The 13 crystals of space group P6_3/mmc in the table come with their densities. These are r2SCAN results from VASP. Note on the mass column: these values come from the formulas, not from the calculations.

| crystal | mean atomic mass (u) | density (g/cm³) |
|---|---|---|
| Pb | 207.2 | 11.1 |
| GaSe | 74.3 | 4.8 |
| MoS2 | 53.4 | 4.7 |
| PbO | 111.6 | 8.9 |
| CsH | 67.0 | 2.8 |
| MoTe2 | 117.0 | 7.2 |
| ZnO | 40.7 | 5.9 |
| MoSe2 | 84.6 | 6.6 |
| Zr3O | 72.4 | 6.7 |
| LiF | 13.0 | 2.3 |
| Br | 79.9 | 4.7 |
| WS2 | 82.7 | 7.2 |
| Ga | 69.7 | 6.6 |

Of all entries, Pb has the highest density, 11.1 g/cm³. LiF has the lowest one, 2.3 g/cm³. A higher density mostly goes with a higher mean atomic mass here. An example against the trend: Ga has a density of 6.6 g/cm³, Br one of 4.7 g/cm³. The mean atomic mass of Ga is 69.7 u, which is lower than 79.9 u for Br. Density is the mean atomic mass divided by the volume per atom. For Br, the mean atomic mass is larger than for Ga. But the volume per atom is also larger: 28.02 Å³ against 17.66 Å³. That difference in volume is why Br ends up less dense. In the series MoS2 4.7 g/cm³, MoSe2 6.6 g/cm³, MoTe2 7.2 g/cm³, each heavier element gives a larger value of density.